# Point defects in crystals that contain phosphorus: defect formation energy, gap between filled and empty levels and maximum shift of a host atom

This section collects defect formation energy, gap between filled and empty levels and maximum shift of a host atom for 11 point defects in crystals that contain phosphorus. All values are my own PBE results from the unnamed code.

| crystal | crystal structure | defect | defect formation energy (eV) | gap between filled and empty levels (eV) | max. shift of a host atom (Å) |
|---|---|---|---|---|---|
| NbP | I4_1md | P-on-Nb antisite, cell of 36 atoms | 6.190 | 0.00 | 0.060 |
| GaInAsP | C222 | P-on-As antisite, −2.4% biaxial strain in the (110) plane, cell of 32 atoms | -0.144 | 0.29 | 0.063 |
| Ga3As2P | P3m1 | P-on-As antisite (site 1 of 2), −0.75% biaxial strain in the (0001) plane, cell of 24 atoms | -0.182 | 0.62 | 0.080 |
| In4SbP3 | P3m1 | Sb-on-In antisite (site 3 of 4), cell of 32 atoms | 1.630 | 0.00 | 0.123 |
| Sc2AsPO8 | I-4m2 | O vacancy (next to 1 P), cell of 47 atoms | 4.469 | 2.69 | 0.139 |
| Ga4In3As2P5 | Cm | As-on-Ga antisite (site 2 of 4), cell of 28 atoms | 2.044 | 0.04 | 0.158 |
| KCrP2S7 | C2 | P-on-S antisite (site 3 of 4), cell of 33 atoms | 1.483 | 0.69 | 0.223 |
| Ba3P4 | Fdd2 | H interstitial, cell of 29 atoms | 0.648 | 0.00 | 0.232 |
| K4Na2Al2As3P | Cm | Na vacancy, cell of 23 atoms | 1.351 | 0.00 | 0.300 |
| GaP | zinc blende | P interstitial, cell of 33 atoms | 4.746 | 0.00 | 0.747 |
| Al2GaP3 | Cm | Ga vacancy (site 2 of 2), cell of 23 atoms | 3.447 | 0.15 | 0.858 |

In this set, knowing the defect formation energy of a crystal tells little about its gap between filled and empty levels. I treat the defects as neutral and give their energies for atoms exchanged with the pure elements.